Calculated volume per atom, formation energy and density of crystals that contain oxygen

Listed here are 21 crystals that contain oxygen with their volume per atom, formation energy and density, calculated at the SevenNet-0 level using SevenNet 0.13.0.

```
crystal     structure  volume per atom (Å³)  formation energy (eV/atom)  density (g/cm³)
Y2O3             Ia-3                 15.33                      -3.594             4.89
SrHfTi2O6         R32                 11.77                      -2.980             6.46
BaSc2HfO6      P4/mmm                 13.15                      -2.908             6.34
LaCe2O3         P-3m1                 16.09                      -2.900             8.04
TaAlO4           C2/c                  9.64                      -2.878             7.81
LuTiAl2O6      P4/mmm                  9.62                      -2.740             6.43
HfSO            P2_13                 15.41                      -2.555             8.14
Sc2Sn2O7         C2/m                 14.93                      -2.428             4.44
Mg6SeSO4        P-3m1                 12.62                      -2.012             3.52
In2SiSnO7          Cm                 13.86                      -1.900             5.32
CaCdSn2O6          R3                 13.74                      -1.898             5.87
MgZn2O3            R3                 12.35                      -1.872             4.55
Li2CO3           C2/m                  9.46                      -1.851             2.16
BaCaCd2O4      P4/mmm                 16.49                      -1.749             5.87
GeSn3O8          Pmmm                 11.90                      -1.640             6.47
PbSbAsO6         P312                 14.30                      -1.373             6.45
Ga2Cd3SnO8         Cm                 13.29                      -1.347             6.45
Zn2CdO3          Imm2                 13.79                      -1.311             5.84
Zn2SnO3        I4/mmm                 12.69                      -1.005             6.49
ZnGa2SiO6      P4/mmm                 10.25                      -0.988             5.33
Li16Nb2N8O        R-3                  9.88                      -0.895             2.65
```

I find no clear connection between the formation energy and the density of these crystals. Of the crystals in the table, 4 contain zinc. Their mean formation energy is -1.294 eV/atom, compared with -2.215 eV/atom for the remaining ones.